### Calculated band gap and volume per atom of crystals that contain oxygen

Calculated band gap and volume per atom are given below for 9 crystals that contain oxygen. All values were obtained with PBE+D3(BJ) using SIESTA. These calculations say nothing about whether every crystal listed can be made, and some of them exist only on paper.

```
crystal            band gap (eV)  volume per atom (Å³)
AlInCu2O4 (P-3m1)          0.593                  12.0
ZnSnO2 (Imma)              1.281                  16.7
K2BaSnO4 (C2/m)            1.553                  17.4
CaCdSi2O6 (C2/c)           3.497                  12.2
CaCO3 (R-3c)               4.969                  12.4
InCuO2 (P6_3/mmc)          0.238                  14.0
Cs3CuO (P6_3/mmc)          1.397                  37.1
BaSn2PbO6 (Pmm2)           0.428                  14.5
CsAsO2 (Pbcm)              3.549                  22.0
```

Within this set, the band gap and the volume per atom vary largely independently of each other. CaCO3 has the largest band gap in the table, at 4.969 eV, while InCuO2 has the smallest, at 0.238 eV. Crystals that contain copper, of which there are 3, have a mean band gap of 0.743 eV. The rest average 2.546 eV.